# Values of density and band gap for crystals of space group P-3m1 that contain lead

Calculations with PBE in VASP gave density and band gap for 8 crystals of space group P-3m1 that contain lead. The table collects the results.

```
crystal   density (g/cm³)  band gap (eV)
SnPb2S3               6.6           0.15
La2Pb                 6.8           0.00
PbTe                  7.8           0.48
Pb3Te2Se              7.9           0.69
Pb3F2                 8.9           0.00
Zr2PbO                9.4           0.00
PbO                  10.3           0.18
Pb8H                 10.6           0.00
```

The density does not follow the band gap in any clear way here.